## Table of minimum direct gap and formation energy for crystals that contain oxygen

Below are 12 crystals that contain oxygen. Their minimum direct gap and formation energy were computed at the SCAN level with VASP 6.6.1.

| crystal | minimum direct gap (eV) | formation energy (eV/atom) |
|---|---|---|
| LaLuAl2O6 (P-3m1) | 4.335 | -3.4904 |
| LuScAl2O6 (P2_1/c) | 3.666 | -3.4386 |
| LuNbO4 (P2_1) | 3.297 | -3.4172 |
| SrZrAl2O6 (R32) | 3.966 | -3.3907 |
| MgZrAl2O6 (P4/mmm) | 3.093 | -3.0439 |
| HfSnO4 (Cmmm) | 2.991 | -2.8793 |
| Sr2TaBiO6 (C2/m) | 2.775 | -2.7768 |
| AlGaO3 (R3m) | 3.761 | -2.7168 |
| ZrGeO4 (I-4m2) | 3.873 | -2.7072 |
| KNaNb2O6 (Pmm2) | 2.493 | -2.6938 |
| SrSnO3 (cubic perovskite) | 2.969 | -2.4790 |
| K2ZnO2 (Immm) | 0.777 | -1.3314 |

Of all the crystals, K2ZnO2 has the highest formation energy, with -1.3314 eV/atom. At the other end stands LaLuAl2O6, with -3.4904 eV/atom. The minimum direct gap and the formation energy are roughly opposed here. A larger minimum direct gap generally comes with a lower formation energy. An example against the trend is ZrGeO4 compared with MgZrAl2O6. With 3.873 eV against 3.093 eV, ZrGeO4 has the larger minimum direct gap. Its formation energy, however, is higher: -2.7072 eV/atom against -3.0439 eV/atom. Likewise, SrZrAl2O6 does not follow the tendency when set beside LuScAl2O6. Its minimum direct gap of 3.966 eV is larger than the 3.666 eV of LuScAl2O6. Its formation energy of -3.3907 eV/atom is nevertheless higher than the -3.4386 eV/atom of LuScAl2O6. Consider only the 3 crystals that contain lutetium. Their mean formation energy comes to -3.4487 eV/atom. The remaining crystals give a mean of -2.6688 eV/atom.

A calculation like this cannot settle whether a crystal can be made. Several of the crystals here exist only on paper.